Films with (110) faces: calculated band gap, electron affinity, mean nearest-neighbour distance and ionisation energy

This table lists 13 films with (110) faces together with their band gap, electron affinity, mean nearest-neighbour distance and ionisation energy, each computed with PBEsol as implemented in the unnamed plane-wave code.

| crystal | crystal structure | film | band gap (eV) | electron affinity (eV) | mean nearest-neighbour distance (Å) | ionisation energy (eV) |
|---|---|---|---|---|---|---|
| AlGa2Sb3(110) | C222_1 | 5.8 Å | 0.36 | 4.1 | 2.62 | 4.45 |
| Mn2As2O7(110) | C2/m | 15.7 Å | 0.42 | 4.7 | 1.77 | 5.11 |
| SnPb4Se5(110) | I4/mmm | 9.1 Å | 0.48 | 3.8 | 2.94 | 4.24 |
| AlAs(110) | zinc blende | 10.0 Å | 0.70 | 4.7 | 2.44 | 5.36 |
| MgSe(110) | rock salt | 9.7 Å | 0.77 | 4.0 | 2.64 | 4.80 |
| Ga3Sb2As(110) | Cmc2_1 | 12.4 Å | 0.78 | 3.9 | 2.50 | 4.71 |
| InP(110) | zinc blende | 16.6 Å | 0.96 | 4.2 | 2.53 | 5.18 |
| Sr2HfSiO6(110) | Fm-3m | 8.2 Å | 1.30 | 3.9 | 1.95 | 5.19 |
| MgZnO2(110) | P4/mmm | 12.7 Å | 1.32 | 3.2 | 2.11 | 4.56 |
| GaP(110) | zinc blende | 3.8 Å | 1.77 | 3.8 | 2.28 | 5.59 |
| SnSiO4(110) | C222_1 | 15.3 Å | 2.59 | 5.7 | 1.69 | 8.31 |
| LiCl(110) | rock salt | 8.9 Å | 5.06 | 1.5 | 2.43 | 6.60 |
| SrF2(110) | – | 8 Å, Sr at the surface | 5.69 | 0.9 | 2.41 | 6.61 |

The highest ionisation energy in the table belongs to SnSiO4(110) (8.31 eV), and the lowest to SnPb4Se5(110) (4.24 eV). A larger band gap is, for the most part, accompanied by a higher ionisation energy. Comparing MgZnO2(110) with AlAs(110) illustrates a departure from the trend. With a band gap of 1.32 eV against 0.70 eV, MgZnO2(110) might be expected to follow the pattern, yet its ionisation energy of 4.56 eV is lower than the 5.36 eV found for AlAs(110).